Mean nearest-neighbour distance, surface energy, band gap and ionisation energy for a set of films that contain selenium

The table lists the mean nearest-neighbour distance, surface energy, band gap and ionisation energy of 7 films that contain selenium, calculated with PBE in CP2K.

\begin{tabular}{lrrrrrr}
\hline
crystal & crystal structure & film & mean nearest-neighbour distance (Å) & surface energy (J/m²) & band gap (eV) & ionisation energy (eV) \\
\hline
ZnSe(110) & zinc blende & 4.1 Å & 2.40 & 0.2 & 2.42 & 5.90 \\
Ca3Se2S(11-20) & P-6m2 & 8.2 Å & 2.80 & 0.7 & 2.31 & 4.81 \\
ZnCdTeSe(11-20) & R3m & 4.3 Å & 2.52 & 0.2 & 2.17 & 5.58 \\
CdSe(110) & zinc blende & 11.0 Å & 2.66 & 0.3 & 1.23 & 5.64 \\
Cd2HgTe2Se(100) & I-4m2 & 9.2 Å & 2.74 & 0.2 & 0.91 & 5.22 \\
ZrSe2(100) & Pca2\_1 & 10.0 Å & 2.60 & 0.7 & 0.84 & 4.16 \\
YPbPSe(110) & P4/mmm & 11.8 Å & 2.84 & 0.4 & 0.22 & 3.53 \\
\hline
\end{tabular}

As a rule, though with exceptions, the crystals with a larger band gap also have a higher ionisation energy. Ca3Se2S(11-20) and CdSe(110) run against this tendency: Ca3Se2S(11-20) has the larger band gap (2.31 eV against 1.23 eV), yet its ionisation energy is lower (4.81 eV against 5.64 eV). At 2.42 eV, the band gap of ZnSe(110) is the largest in the set. That of YPbPSe(110), 0.22 eV, is the smallest.